## Crystals that contain cadmium and their calculated effective hole masses

The table below gives the effective hole masses of 9 crystals that contain cadmium, as calculated with PBEsol in Quantum ESPRESSO. Unlike the other columns, the mean atomic mass requires no calculation, being fixed by the formula.

```
crystal              mean atomic mass (u)  hole mass (mₑ)
Mg2Cd4Te3Se3 (P3m1)                    93             0.2
ZnCd4Se5 (I-4m2)                       91             0.1
ZnCd4Se3S2 (Imm2)                      82             0.2
CdF2 (fluorite)                        50             2.8
TiCdN2 (R-3m)                          47             0.3
Mg3CdSeS3 (P3m1)                       45             0.6
Be2CdN2 (P-3m1)                        32             0.6
Mg4ZnCdO6 (P-3m1)                      31             1.2
MgCd2C3N6 (C2/m)                       31             0.9
```

Crystals with a larger effective hole mass tend, on the whole, to have a lower mean atomic mass. An exception is found in CdF2 and Be2CdN2. The effective hole mass of CdF2 is larger (2.8 mₑ against 0.6 mₑ), but its mean atomic mass, at 50 u, is higher than that of Be2CdN2, at 32 u.